### Table of shear modulus and maximum zone-centre phonon frequency without LO shift: crystals of space group P4/nmm

r2SCAN calculations in VASP 6.6.1 gave the shear modulus and maximum zone-centre phonon frequency without LO shift listed here for 10 crystals of space group P4/nmm. The mean atomic mass is not a calculated result but follows from the formula.

| crystal | mean atomic mass (u) | shear modulus (GPa) | max. phonon at Γ, no LO shift (cm⁻¹) |
|---|---|---|---|
| Mg2Ge | 40 | 34 | 317 |
| SrMgSi | 47 | 34 | 306 |
| WO3 | 58 | 99 | 1056 |
| KMgSb | 62 | 16 | 269 |
| NbSiAs | 65 | 96 | 413 |
| ZrSiSe | 66 | 59 | 344 |
| KMgBi | 91 | 14 | 253 |
| ZrAg | 100 | 51 | 212 |
| NbSiBi | 110 | 85 | 366 |
| KCdBi | 120 | 11 | 130 |

In most pairs of crystals, the one with the higher shear modulus also has the higher maximum zone-centre phonon frequency without LO shift. Compare ZrAg and KMgSb: the shear modulus is 51 GPa against 16 GPa, so higher for ZrAg, but the maximum zone-centre phonon frequency without LO shift of ZrAg, 212 cm⁻¹, is lower than the 269 cm⁻¹ of KMgSb.

Mean shear modulus: 14 GPa for the 3 crystals that contain potassium, 65 GPa for the rest. WO3 has the highest shear modulus in the table, 99 GPa, and KCdBi the lowest, 11 GPa.